**Films with (110) faces: minimum direct gap and mean nearest-neighbour distance**

This data set holds 17 films with (110) faces with their minimum direct gap and mean nearest-neighbour distance, all calculated with PBE using Quantum ESPRESSO 7.5.

```
crystal	crystal structure	film	minimum direct gap (eV)	mean nearest-neighbour distance (Å)
SrCa2F6(110)	Immm	9.8 Å	6.48	2.3917
KCl(110)	CsCl type	16.3 Å	4.25	3.2904
CaSeO3(110)	Pnma	10.3 Å	4.21	1.8397
LiI(110)	rock salt	8.5 Å	3.79	2.7526
BeS(110)	zinc blende	12.1 Å	3.35	2.0740
SnSiO4(110)	C222_1	5.3 Å	2.77	1.7116
Sr2SeS(110)	P4/mmm	6.2 Å	2.67	3.0051
Ca4ZnO5(110)	I4/m	10.6 Å	2.23	2.2119
MgO(110)	rock salt	18.0 Å	2.14	2.0877
SnPbO2(110)	Imma	7.9 Å	1.86	2.1899
GaN(110)	zinc blende	4.8 Å	1.71	1.8933
AlAs(110)	zinc blende	10.1 Å	1.32	2.4636
HgTe(110)	zinc blende	4.7 Å	1.23	2.7981
CdSe(110)	zinc blende	13.2 Å	1.09	2.6428
YN(110)	rock salt	6.9 Å	0.95	2.2343
GaSb(110)	–	9 Å, Sb at the surface	0.84	2.6781
InAs(110)	zinc blende	8.8 Å	0.78	2.6585
```

Of all entries, KCl(110) had the largest mean nearest-neighbour distance, at 3.2904 Å, and SnSiO4(110) the smallest, at 1.7116 Å. The minimum direct gap and the mean nearest-neighbour distance showed no clear relation in this table.